Calculated volume per atom and Fermi velocity of crystals of two elements

We calculated the volume per atom and Fermi velocity of 8 crystals of two elements with LDA, using GPAW, and collected the results in the table below.

| crystal | volume per atom (Å³) | mean Fermi velocity (×10⁵ m/s) |
|---|---|---|
| AlRu (NiAs type) | 13.47 | 4.5 |
| VPt (Pmma) | 13.48 | 3.4 |
| CoPt (NiAs type) | 12.75 | 3.6 |
| NiCu (C2/m) | 10.44 | 2.4 |
| MnIr (P4/mmm) | 12.08 | 4.6 |
| TaAu (P4/mmm) | 16.71 | 6.2 |
| NbRh3 (Cu3Au type) | 13.97 | 5.4 |
| CuAu (P4/mmm) | 13.99 | 9.5 |

The highest Fermi velocity in the table belongs to CuAu (9.5 ×10⁵ m/s), and the lowest to NiCu (2.4 ×10⁵ m/s). The volume per atom and the Fermi velocity mostly move together here. A crystal with a larger volume per atom usually also has a higher Fermi velocity. The trend does not hold for VPt and MnIr. The volume per atom is 13.48 Å³ for VPt and 12.08 Å³ for MnIr, while the Fermi velocity is 3.4 ×10⁵ m/s for VPt, which is lower than the 4.6 ×10⁵ m/s of MnIr. For NbRh3 the volume per atom is 13.97 Å³ and for CuAu it is 13.99 Å³, which is nearly the same. The Fermi velocities differ clearly, though, at 5.4 ×10⁵ m/s and 9.5 ×10⁵ m/s.

Volumes from LDA tend to come out a little smaller than measured ones, which makes the densities a little too high.